## Computed ionisation energy, minimum direct gap and surface energy for a set of films with (11-20) faces

This section turns to 7 films with (11-20) faces, whose ionisation energy, minimum direct gap and surface energy were computed with r2SCAN as implemented in the unnamed plane-wave code and are listed in the table that follows.

```
crystal,crystal structure,film,ionisation energy (eV),minimum direct gap (eV),surface energy (J/m²)
KClO3(11-20),R3m,8.6 Å,6.7,5.886,0.2
Mg2Zn2SeS3(11-20),P3m1,3.9 Å,6.5,3.599,0.5
AlBiO3(11-20),R-3,7.6 Å,6.1,3.093,0.9
NaAlO2(11-20),R-3m,5.7 Å,5.9,4.454,1.4
Al2In2P3N(11-20),P3m1,5.8 Å,5.6,1.388,0.8
AlInP2(11-20),P3m1,18.0 Å,5.5,1.957,0.7
RbGaSbH(11-20),P3m1,8.7 Å,4.3,1.906,0.4
```

The largest minimum direct gap in the table is found for KClO3(11-20), namely 5.886 eV, and the smallest for Al2In2P3N(11-20), namely 1.388 eV. On the whole, crystals with a higher ionisation energy also tend to have a larger minimum direct gap, although the tendency is not without exceptions. An exception can be seen in Mg2Zn2SeS3(11-20) compared with NaAlO2(11-20), since Mg2Zn2SeS3(11-20) has a higher ionisation energy (6.5 eV as opposed to 5.9 eV) but a smaller minimum direct gap (3.599 eV as opposed to 4.454 eV).